Calculated defect formation energy and gap between filled and empty levels for 7 point defects in crystals that contain aluminium follow. Method: PBEsol, program: Quantum ESPRESSO.

| crystal | crystal structure | defect | defect formation energy (eV) | gap between filled and empty levels (eV) |
|---|---|---|---|---|
| Ba2TaAlO6 | P4/mmm | Al vacancy, cell of 39 atoms | 10.48 | 0.000 |
| Al3Ga2InN6 | Cm | Al vacancy (site 1 of 3), cell of 35 atoms | 9.46 | 0.000 |
| AlAs | zinc blende | As-on-Al antisite, cell of 32 atoms | 3.11 | 0.368 |
| Al4Ga2As5P | P3m1 | As-on-Ga antisite (site 1 of 2), cell of 36 atoms | 2.01 | 0.268 |
| AlAgO2 | P6_3/mmc | H interstitial, cell of 33 atoms | 1.25 | 0.000 |
| AlGa2As2P | Pm | As-on-P antisite (next to 3 Al and 1 Ga), cell of 24 atoms | 0.27 | 0.984 |
| AlGa5As4P2 | R3 | Al-on-Ga antisite (next to 4 As), cell of 24 atoms | -0.23 | 0.851 |

Averaged over the 4 crystals that contain arsenic, gap between filled and empty levels is 0.618 eV. Over the remaining crystals it is 0.000 eV. In most pairs of crystals, the one with the larger gap between filled and empty levels has the lower defect formation energy. The As-on-Al antisite in AlAs and the H interstitial in AlAgO2 go against this tendency. The As-on-Al antisite in AlAs has the larger gap between filled and empty levels (0.368 eV against 0.000 eV), yet its defect formation energy is higher: 3.11 eV against 1.25 eV.

Defects are neutral, and the pure elements serve as the source and sink for exchanged atoms.